Calculated bulk modulus and band gap of crystals of two elements

For 8 crystals of two elements, the bulk modulus and band gap were calculated with r2SCAN+rVV10 using the unnamed code, and the results are given below.

<table>
<tr><th>crystal</th><th>bulk modulus (GPa)</th><th>band gap (eV)</th></tr>
<tr><td>LiI (rock salt)</td><td>23</td><td>5.0</td></tr>
<tr><td>BeF2 (P3_121)</td><td>28</td><td>9.5</td></tr>
<tr><td>BaS3 (P-42_1m)</td><td>42</td><td>1.8</td></tr>
<tr><td>ZnTe (zinc blende)</td><td>52</td><td>1.8</td></tr>
<tr><td>ZnF2 (rutile)</td><td>121</td><td>4.2</td></tr>
<tr><td>MgB4 (Pnma)</td><td>163</td><td>0.4</td></tr>
<tr><td>NiSi2 (fluorite)</td><td>165</td><td>0.0</td></tr>
<tr><td>Al4C3 (R-3m)</td><td>172</td><td>1.7</td></tr>
</table>

Crystals with a larger band gap tend to have a lower bulk modulus. An exception to this tendency is ZnF2: its band gap is larger than that of BaS3 (4.2 eV against 1.8 eV), yet its bulk modulus is higher (121 GPa against 42 GPa). Among the listed crystals, the band gap of BeF2 is largest and that of NiSi2 is smallest, with 9.5 eV and 0.0 eV respectively.